For 12 crystals of four elements, I computed the density and minimum direct gap with SIESTA at the WC level, and the results are collected in the following table. The mean atomic mass is fixed by the formula of each crystal and is therefore not a calculated result.

```json
[
  {"crystal": "Na2ScTe2F (Cmmm)", "mean atomic mass (u)": 61, "density (g/cm³)": 4.046, "minimum direct gap (eV)": 0.557},
  {"crystal": "ScAl2InO6 (Cm)", "mean atomic mass (u)": 31, "density (g/cm³)": 4.799, "minimum direct gap (eV)": 3.019},
  {"crystal": "Ga3CuP2Te2 (P-4m2)", "mean atomic mass (u)": 74, "density (g/cm³)": 5.136, "minimum direct gap (eV)": 0.262},
  {"crystal": "BaCaZr2O6 (Fm-3m)", "mean atomic mass (u)": 46, "density (g/cm³)": 5.293, "minimum direct gap (eV)": 3.125},
  {"crystal": "RbNaBi2F8 (P2/m)", "mean atomic mass (u)": 57, "density (g/cm³)": 5.688, "minimum direct gap (eV)": 4.347},
  {"crystal": "Ba2ZrTiO6 (Pmm2)", "mean atomic mass (u)": 51, "density (g/cm³)": 6.119, "minimum direct gap (eV)": 2.679},
  {"crystal": "Zr2HfTiSe8 (P-42m)", "mean atomic mass (u)": 87, "density (g/cm³)": 6.305, "minimum direct gap (eV)": 0.260},
  {"crystal": "SrZr2PbO6 (I-42m)", "mean atomic mass (u)": 57, "density (g/cm³)": 6.835, "minimum direct gap (eV)": 3.353},
  {"crystal": "Ba2ScTaO6 (Fm-3m)", "mean atomic mass (u)": 60, "density (g/cm³)": 7.168, "minimum direct gap (eV)": 2.997},
  {"crystal": "Hf2TiSiO8 (Pm)", "mean atomic mass (u)": 47, "density (g/cm³)": 7.223, "minimum direct gap (eV)": 1.926},
  {"crystal": "Pb4TeSe2S (Pmm2)", "mean atomic mass (u)": 143, "density (g/cm³)": 8.039, "minimum direct gap (eV)": 0.186},
  {"crystal": "TiSnPb2O6 (Amm2)", "mean atomic mass (u)": 68, "density (g/cm³)": 8.466, "minimum direct gap (eV)": 2.025}
]
```

At 4.347 eV, the minimum direct gap of RbNaBi2F8 is the largest in the set. The smallest minimum direct gap belongs to Pb4TeSe2S, with 0.186 eV. The table shows a general trend of smaller minimum direct gaps in crystals with higher mean atomic masses. Compared with ScAl2InO6, RbNaBi2F8 has a higher mean atomic mass, 57 u against 31 u. Its minimum direct gap, however, is larger: 4.347 eV for RbNaBi2F8 and 3.019 eV for ScAl2InO6.